### Films with (110) faces: ionisation energy, electron affinity and minimum direct gap

Below, 9 films with (110) faces are compared by their ionisation energy, electron affinity and minimum direct gap. Every entry is a calculated result, obtained with HSE06@PBE in GPAW. Each crystal structure had first been relaxed using PBEsol.

```json
[
  {"crystal": "CdSe(110)", "crystal structure": "zinc blende", "film": "6.5 Å", "ionisation energy (eV)": 6.17, "electron affinity (eV)": 3.891, "minimum direct gap (eV)": 2.27},
  {"crystal": "TaBiO4(110)", "crystal structure": "I4_1/amd", "film": "7.9 Å", "ionisation energy (eV)": 8.24, "electron affinity (eV)": 3.883, "minimum direct gap (eV)": 4.43},
  {"crystal": "PbTe(110)", "crystal structure": "rock salt", "film": "18.2 Å", "ionisation energy (eV)": 4.91, "electron affinity (eV)": 3.821, "minimum direct gap (eV)": 1.10},
  {"crystal": "CdTe(110)", "crystal structure": "zinc blende", "film": "18.4 Å", "ionisation energy (eV)": 5.62, "electron affinity (eV)": 3.778, "minimum direct gap (eV)": 1.84},
  {"crystal": "Ga3AsP2(110)", "crystal structure": "Cmc2_1", "film": "7.6 Å", "ionisation energy (eV)": 5.79, "electron affinity (eV)": 3.457, "minimum direct gap (eV)": 2.65},
  {"crystal": "SiO2(110)", "crystal structure": "rutile", "film": "14.8 Å", "ionisation energy (eV)": 9.26, "electron affinity (eV)": 3.349, "minimum direct gap (eV)": 5.91},
  {"crystal": "HfSiO4(110)", "crystal structure": "I4_1/amd", "film": "9.3 Å", "ionisation energy (eV)": 9.18, "electron affinity (eV)": 2.884, "minimum direct gap (eV)": 6.29},
  {"crystal": "CsI(110)", "crystal structure": "rock salt", "film": "8.1 Å", "ionisation energy (eV)": 5.66, "electron affinity (eV)": 1.466, "minimum direct gap (eV)": 4.20},
  {"crystal": "SrF2(110)", "crystal structure": "fluorite", "film": "8.2 Å", "ionisation energy (eV)": 8.39, "electron affinity (eV)": 0.822, "minimum direct gap (eV)": 7.57}
]
```

The ionisation energy and the minimum direct gap tend to increase together. The tendency does not hold for CdSe(110) and CsI(110): CdSe(110) has the higher ionisation energy, 6.17 eV against 5.66 eV, but a smaller minimum direct gap, 2.27 eV against 4.20 eV. The 3 crystals that contain oxygen have a mean minimum direct gap of 5.54 eV. For the others, the mean is 3.27 eV. The minimum direct gap ranges from 1.10 eV for PbTe(110) to 7.57 eV for SrF2(110). The ionisation energy hardly separates TaBiO4(110) (8.24 eV) from SrF2(110) (8.39 eV). The minimum direct gap does, with 4.43 eV against 7.57 eV.